### Calculated maximum atomic spin moment and density of states near the Fermi level for point defects in crystals that contain cobalt

The table lists the maximum atomic spin moment and density of states near the Fermi level of 12 point defects in crystals that contain cobalt, all calculated with PBEsol in GPAW 26.7.0.

```
crystal   crystal structure                                                             defect  max. spin moment of an atom (μB)  DOS within 0.4 eV of the Fermi level (states/eV per atom)
CoNiCu2               I-4m2                                                             20% Fe                             2.725                                                      1.025
Al9Co7                Pm-3m                                         In-doped, cell of 32 atoms                             0.360                                                      0.555
TiCo2Sn             Heusler                                Sn-on-Co antisite, cell of 32 atoms                             0.998                                                      0.618
CoCu3                  Cmcm                                                           8.33% Au                             1.593                                                      0.711
Ba2CoWO6              Fm-3m                                                            8.33% N                             2.667                                                      0.365
ScCo2Sn             Heusler                                         Ta-doped, cell of 32 atoms                             0.747                                                      0.509
MgCoO2                 R-3m                                                             25% Bi                             2.331                                                      0.327
Fe2CoPt               P-6m2                                                           11.1% Al                             2.630                                                      1.174
Co4WMo                F-43m                                                           6.25% Mn                             1.215                                                      1.507
CoNi2Si6              P-3m1  Co-on-Si antisite (next to 3 Co, 1 Ni and 6 Si), cell of 36 atoms                             1.143                                                      0.300
Al2CoAg              P4/mmm                    25% Ge, −2.4% biaxial strain in the (001) plane                             0.538                                                      0.468
Al2CoCu              P4/mmm                                       Cu vacancy, cell of 31 atoms                             0.373                                                      0.426
```

As far as this table goes, the maximum atomic spin moment does not follow the density of states near the Fermi level in any clear way.